Crystals that contain titanium and their calculated Fermi velocity and density of states near the Fermi level

The following table covers 13 crystals that contain titanium. Their Fermi velocity and density of states near the Fermi level are not measured values but results of rSCAN calculations that I carried out with VASP. The crystal structures were relaxed beforehand with a different method, PBEsol. I obtained the mean atomic mass from the formula, not from the calculations.

```
crystal   structure  mean Fermi velocity (×10⁵ m/s)  mean atomic mass (u)  DOS within 0.2 eV of the Fermi level (states/eV per atom)
Ti3Cu    Cu3Au type                             1.7                 51.79                                                        1.6
TiCo        WC type                             2.3                 53.40                                                        1.3
TiRh         P4/nmm                             3.1                 75.39                                                        1.1
TiCo           R-3m                             4.0                 53.40                                                        0.9
TiPt           Pmma                             3.7                121.47                                                        0.9
TiMoN2        P-6m2                             2.7                 42.96                                                        0.6
TiMoN2         R-3m                             5.5                 42.96                                                        0.5
TiTaSi2        Pmm2                             5.4                 71.25                                                        0.5
HfTiSi2        Pmmm                             4.8                 70.63                                                        0.5
TiNiSi2      P4/mmm                             4.6                 40.68                                                        0.4
TiSiSnC        Pmm2                             3.8                 51.67                                                        0.4
HfTiN2       P4/mmm                             7.5                 63.59                                                        0.4
TiCo2Sn     Heusler                             4.4                 71.11                                                        0.2
```

- Of the crystals in the table, HfTiN2 has the highest Fermi velocity (7.5 ×10⁵ m/s) and Ti3Cu the lowest (1.7 ×10⁵ m/s).
- The table shows a general trend of lower densities of states near the Fermi level in crystals with higher Fermi velocities.
- The tendency does not hold for TiMoN2 (R-3m) and TiCo2Sn. The Fermi velocity is 5.5 ×10⁵ m/s for TiMoN2 (R-3m) and 4.4 ×10⁵ m/s for TiCo2Sn, so it is higher for TiMoN2 (R-3m), whereas the density of states near the Fermi level of TiMoN2 (R-3m) (0.5 states/eV per atom) is higher than that of TiCo2Sn (0.2 states/eV per atom).
- TiTaSi2 and TiSiSnC also depart from the tendency. Although the Fermi velocity of TiTaSi2 is higher, at 5.4 ×10⁵ m/s compared with 3.8 ×10⁵ m/s for TiSiSnC, its density of states near the Fermi level (0.5 states/eV per atom) is higher than that of TiSiSnC (0.4 states/eV per atom).
- Of the crystals in the table, 3 contain nitrogen. Their mean Fermi velocity is 5.2 ×10⁵ m/s, compared with 3.8 ×10⁵ m/s for the remaining ones.